Calculated mean nearest-neighbour distance and density for crystals of space group P3m1

What follows is a table of mean nearest-neighbour distance and density for 12 crystals of space group P3m1, computed with PET-OMat-S in UPET. The column for mean atomic mass doesn't depend on the calculations at all, only on the formula.

```
crystal	mean nearest-neighbour distance (Å)	mean atomic mass (u)	density (g/cm³)
Al2BP3	2.1773	26.28	2.5
Si8Ge3Sn2C3	2.1952	44.75	4.0
MgZnCuO3	1.9801	33.54	4.6
MgZn2Cd3Te6	2.7741	104.82	5.2
Sn5C	2.5577	100.93	5.6
Pb2SeS	2.9106	131.36	6.2
ZrV2CN2	2.1293	38.86	6.4
La5LuO9	2.3807	67.57	7.0
InAg	2.9731	111.34	8.5
MnCo5Ni4	2.4619	58.44	9.0
AlNiPt	2.4922	93.58	11.4
Ti2TaW3	2.7501	138.03	13.9
```

Crystals with a larger mean nearest-neighbour distance mostly have a higher mean atomic mass as well, though not in every case. An exception shows up with InAg, whose mean nearest-neighbour distance of 2.9731 Å is larger than that of Ti2TaW3 (2.7501 Å). Its mean atomic mass, 111.34 u, is nonetheless lower than the 138.03 u of Ti2TaW3. The largest mean nearest-neighbour distance in the table belongs to InAg at 2.9731 Å, and the smallest to MgZnCuO3 at 1.9801 Å.